Computed mean nearest-neighbour distances in crystals of space group P4/mmm that contain oxygen

We calculated the mean nearest-neighbour distances of 7 crystals of space group P4/mmm that contain oxygen with SevenNet-0+D3(BJ) in SevenNet and give the results in the table. The mean atomic mass needs no calculation of the crystal. It is fixed by the chemical formula.

| crystal | mean nearest-neighbour distance (Å) | mean atomic mass (u) |
|---|---|---|
| KLaTi2O6 | 2.102 | 37.0 |
| Ca2ScTaO6 | 2.112 | 40.2 |
| Sc2ZrPbO6 | 2.142 | 48.4 |
| Ba2ZrTiO6 | 2.196 | 51.0 |
| KLaHf2O6 | 2.209 | 63.1 |
| KLaZr2O6 | 2.239 | 45.6 |
| Sr6SnPbO2 | 2.777 | 88.4 |

Sorting by mean nearest-neighbour distance roughly sorts by mean atomic mass as well, in the same direction. KLaZr2O6 and Ba2ZrTiO6 go the other way. Although the mean nearest-neighbour distance of KLaZr2O6 is larger (2.239 Å versus 2.196 Å), its mean atomic mass of 45.6 u is lower than the 51.0 u found for Ba2ZrTiO6. No crystal here has a mean nearest-neighbour distance above that of Sr6SnPbO2, which is 2.777 Å, and none has one below that of KLaTi2O6, which is 2.102 Å. The series KLaTi2O6 2.102 Å, KLaZr2O6 2.239 Å, KLaHf2O6 2.209 Å differs in one element only, taken from successive rows of one group. The mean nearest-neighbour distance shows no steady trend.